# The in-plane Young's modulus, mean nearest-neighbour distance and band gap of sheets that contain selenium

For 9 sheets that contain selenium, the table gives the in-plane Young's modulus, mean nearest-neighbour distance and band gap as calculated with r2SCAN+rVV10 in the unnamed code.

```
crystal      in-plane Young's modulus (N/m)  mean nearest-neighbour distance (Å)  band gap (eV)
GeSb2Te2Se2                           87.75                               2.8504          0.591
GeBi2Te2Se2                           78.36                               2.9023          0.660
GeSb2Te3Se                            86.83                               2.9070          0.896
GeBi2Te3Se                            76.47                               2.9599          1.013
Mo2Te2SeS                            103.55                               2.5353          1.274
MoTeSe                                99.08                               2.5983          1.384
MoSe2                                113.94                               2.5265          1.571
Mo3Se2S4                             127.07                               2.4293          1.711
Pb2SeS                                39.58                               2.7229          1.817
```

Crystals with a larger mean nearest-neighbour distance tend to have a lower in-plane Young's modulus. An exception is GeSb2Te3Se: its mean nearest-neighbour distance is larger than that of Pb2SeS (2.9070 Å against 2.7229 Å), yet its in-plane Young's modulus is higher (86.83 N/m against 39.58 N/m).